# Crystals of space group Pmn2_1 that contain oxygen: band gap, formation energy and effective electron mass

The entries in the table are the band gap, formation energy and effective electron mass of 11 crystals of space group Pmn2_1 that contain oxygen, computed with PBE in Quantum ESPRESSO.

```
crystal    band gap (eV)  formation energy (eV/atom)  electron mass (mₑ)
Li3PO4               6.0                     −2.4150                 0.6
TiSiO4               1.7                     −2.7698                 1.2
Li3BiO4              1.4                     −1.5296                 0.5
HfMoO5               0.8                     −2.5198                 1.1
TaNbO5               2.2                     −2.7537                 0.6
Ca2Zr2SO5            2.7                     −3.0114                 0.9
NbVO5                1.8                     −2.4599                 1.7
SnSiO4               1.8                     −1.9628                 0.3
Sc2HfPbO6            3.2                     −2.9758                 2.8
HfWO5                1.0                     −2.6131                 0.8
Li3AsO4              4.3                     −1.8953                 0.6
```

The effective electron mass ranges from 0.3 mₑ for SnSiO4 to 2.8 mₑ for Sc2HfPbO6. The formation energy and the effective electron mass run roughly against each other: a higher formation energy usually comes with a smaller effective electron mass. NbVO5 and TaNbO5 show that the rule can fail. The formation energy is higher for NbVO5 (−2.4599 eV/atom) than for TaNbO5 (−2.7537 eV/atom), whereas the effective electron mass is larger for NbVO5 (1.7 mₑ) than for TaNbO5 (0.6 mₑ). Another case of this kind is TiSiO4 compared with Ca2Zr2SO5. Although the formation energy of TiSiO4 (−2.7698 eV/atom) is higher than that of Ca2Zr2SO5 (−3.0114 eV/atom), the effective electron mass of TiSiO4 (1.2 mₑ) is larger than that of Ca2Zr2SO5 (0.9 mₑ).